**A survey of outward shift of the neighbours, gap between filled and empty levels, defect formation energy and maximum shift of a host atom in point defects in crystals that contain sulfur**

For 7 point defects in crystals that contain sulfur we collect here the outward shift of the neighbours, gap between filled and empty levels, defect formation energy and maximum shift of a host atom, obtained from calculations with LDA in CP2K.

| crystal | crystal structure | defect | mean outward shift of neighbours (Å) | gap between filled and empty levels (eV) | defect formation energy (eV) | max. shift of a host atom (Å) |
|---|---|---|---|---|---|---|
| ZnAl2S4 | spinel | Al vacancy, cell of 27 atoms | 0.04 | 0.0 | 6.4 | 0.13 |
| Mo4Te3Se2S3 | Cm | Mo vacancy (next to 1 S, 2 Se and 3 Te), cell of 23 atoms | -0.03 | 0.0 | 3.6 | 0.54 |
| Sn4Te2SeS | P2/m | S-on-Se antisite, −1.5% biaxial strain in the (001) plane, cell of 32 atoms | -0.06 | 0.2 | -0.1 | 0.06 |
| Al8Te4SeS3 | – | Se-on-Te antisite (site 1 of 2), sheet, cell of 32 atoms | -0.06 | 1.3 | -0.9 | 0.09 |
| Hg2SO4 | P2/c | Hg vacancy, cell of 27 atoms | -0.09 | 1.7 | 2.1 | 0.55 |
| TiSnS4 | P3m1 | S-on-Sn antisite, cell of 24 atoms | -0.10 | 0.3 | 1.8 | 0.13 |
| Zn3SeS2 | P3m1 | Se vacancy (site 2 of 2), cell of 35 atoms | -0.46 | 1.4 | 3.4 | 0.58 |

The outward shift of the neighbours is largest for the Al vacancy in ZnAl2S4 (0.04 Å) and smallest for the Se vacancy in Zn3SeS2 (-0.46 Å). The outward shift of the neighbours and the gap between filled and empty levels broadly run against each other: where the outward shift of the neighbours is larger, the gap between filled and empty levels is usually smaller. The tendency breaks down for the Se-on-Te antisite in Al8Te4SeS3 and the S-on-Sn antisite in TiSnS4: the Se-on-Te antisite in Al8Te4SeS3 has the larger outward shift of the neighbours of the two (-0.06 Å against -0.10 Å), yet its gap between filled and empty levels (1.3 eV) is larger than that of the S-on-Sn antisite in TiSnS4 (0.3 eV).

The energies listed are for neutral defects, where atoms are exchanged with the pure elements.